### Table of formation energy, shear modulus and elastic constant C11 for crystals of space group Pm-3m

The table lists the formation energy, shear modulus and elastic constant C11 of 8 crystals of space group Pm-3m. All values were calculated with PBEsol in VASP.

```
crystal,formation energy (eV/atom),shear modulus (GPa),C11 (GPa)
In4C3N,1.132,67.22,249.6
Cr3GaP,0.458,43.71,315.1
Mg3SbH3,0.230,25.44,88.9
ZnFe3C,-0.043,118.53,468.8
Ge4Te3Se,-0.102,45.09,175.7
HfCr3N4,-0.860,170.45,560.9
Zr3NbC4,-0.860,186.74,543.3
Sc4CN3,-1.597,139.94,390.7
```

In4C3N has the highest formation energy in the table, 1.132 eV/atom. The lowest formation energy belongs to Sc4CN3, at -1.597 eV/atom. Crystals with a higher shear modulus tend to have a lower formation energy. Compare In4C3N with Mg3SbH3. With 67.22 GPa against 25.44 GPa, In4C3N has the higher shear modulus. Its formation energy, however, is higher, at 1.132 eV/atom against 0.230 eV/atom.